Table below has 9 crystals of four elements. Columns: Young's modulus, elastic constant C44 and birefringence. All values calculated with PBEsol in VASP.

```
crystal             Young's modulus (GPa)  C44 (GPa)  birefringence, extraordinary less ordinary index
Sr2ZnTeO6 (Fm-3m)                   184.1       80.1                                             0.000
ZrHfGe2O8 (I-4m2)                   232.1       89.0                                             0.117
CaAl2SnO6 (R-3)                     171.7       37.4                                            −0.118
ScAlGa2N4 (P-42m)                   195.4      105.1                                            −0.022
Y2AlGaO6 (R3)                       217.5       88.4                                            −0.062
LuGa2InO6 (P-3m1)                   207.3      100.2                                            −0.005
BaTaSbO6 (P312)                     102.6       33.6                                            −0.249
Sr3ZrTi2O9 (P-3m1)                  262.4      115.5                                            −0.004
Zn2BeSe2S (P3m1)                     87.1       30.4                                             0.002
```

Elastic constant C44 runs from 30.4 GPa for Zn2BeSe2S up to 115.5 GPa for Sr3ZrTi2O9. Elastic constant C44 and Young's modulus tend to rise together here. There are exceptions. One case that does not fit: ScAlGa2N4 against ZrHfGe2O8. The elastic constant C44 of ScAlGa2N4 is higher (105.1 GPa against 89.0 GPa). Its Young's modulus is lower (195.4 GPa against 232.1 GPa). 3 crystals contain gallium. Their mean elastic constant C44 is 97.9 GPa. The others average 64.3 GPa.